**Films that contain mercury and their ionisation energy, electron affinity and band gap**

For 11 films that contain mercury, the ionisation energy, electron affinity and band gap given below were obtained from HSE06@PBE calculations carried out in GPAW 26.7.0. All values refer to crystal structures that had been relaxed with PBEsol in an earlier step.

```
crystal           crystal structure                     film  ionisation energy (eV)  electron affinity (eV)  band gap (eV)
Hg5Te2S3(110)                     –  10 Å, Te at the surface                   5.011                     4.2            0.9
ZnHgS2(11-20)                  P3m1                    7.9 Å                   6.586                     4.1            2.5
Zn2CdHgS4(11-20)               P3m1                    7.9 Å                   6.643                     3.9            2.8
Zn2HgSeS2(100)                 Imm2                    5.9 Å                   6.410                     3.8            2.7
Zn3HgS4(11-20)                 P3m1                    7.7 Å                   6.657                     3.7            2.9
Zn2HgTe2Se(100)                Imm2                    6.4 Å                   5.675                     3.6            2.0
MgCd2HgSe4(010)                  Cm                    4.3 Å                   6.331                     3.6            2.7
MgZnHgTe3(11-20)               P3m1                    6.7 Å                   5.699                     3.4            2.3
Mg3HgTe3S(11-20)               P3m1                    6.7 Å                   5.899                     3.3            2.6
K2HgO2(100)                  I4/mmm                    5.8 Å                   4.319                     2.4            1.9
K4HgP2(11-20)                  R-3m                   11.2 Å                   3.067                     1.8            1.2
```

Ionisation energy and band gap are positively correlated in this set: crystals whose ionisation energy is higher mostly have a larger band gap. This does not apply to every pair. ZnHgS2(11-20) has a higher ionisation energy than MgCd2HgSe4(010) (6.586 eV and 6.331 eV) and nevertheless a smaller band gap (2.5 eV and 2.7 eV). Among these crystals, Zn3HgS4(11-20) has the largest band gap (2.9 eV) and Hg5Te2S3(110) the smallest band gap (0.9 eV).